Table of defect formation energy, maximum gap near the Fermi level and maximum shift of a host atom for point defects in crystals that contain germanium

The defect formation energy, maximum gap near the Fermi level and maximum shift of a host atom were calculated for 8 point defects in crystals that contain germanium. The method is PBE. The program is CP2K 2026.2.

| crystal | crystal structure | defect | defect formation energy (eV) | max. gap near the Fermi level (eV) | max. shift of a host atom (Å) |
|---|---|---|---|---|---|
| GeAsSe | – | Ge vacancy (site 1 of 2), sheet, cell of 23 atoms | 2.250 | 0.65 | 0.940 |
| CaGaGeH | P3m1 | H interstitial, cell of 37 atoms | 1.124 | 0.25 | 0.151 |
| SiGeSn2O8 | Cmm2 | O vacancy (site 4 of 4), cell of 23 atoms | 3.467 | 1.22 | 0.613 |
| SiGe | zinc blende | Si-on-Ge antisite, cell of 32 atoms | -0.168 | 0.63 | 0.046 |
| GeO2 | P4_2/mnm | H interstitial, cell of 25 atoms | 1.146 | 1.06 | 0.246 |
| Sc2GeTe4 | I-4m2 | Ge-on-Sc antisite (site 2 of 2), cell of 35 atoms | 3.198 | 0.41 | 0.190 |
| SiGe5N8 | Pm | Ge vacancy (site 1 of 5), cell of 27 atoms | 8.244 | 1.10 | 0.300 |
| GeBiSbTe4 | – | Te vacancy (next to 3 Bi and 3 Ge), sheet, cell of 27 atoms | 1.502 | 0.40 | 0.168 |

Crystals with a larger maximum shift of a host atom mostly have a larger maximum gap near the Fermi level. The tendency does not hold for the Ge vacancy in GeAsSe and the Ge vacancy in SiGe5N8. The maximum shift of a host atom of the Ge vacancy in GeAsSe is larger (0.940 Å, against 0.300 Å for the Ge vacancy in SiGe5N8). Its maximum gap near the Fermi level is smaller (0.65 eV, against 1.10 eV). The maximum gap near the Fermi level is largest for the O vacancy in SiGeSn2O8 (1.22 eV) and smallest for the H interstitial in CaGaGeH (0.25 eV). Defect energies here are for neutral defects. Atoms come from or go to the pure elements.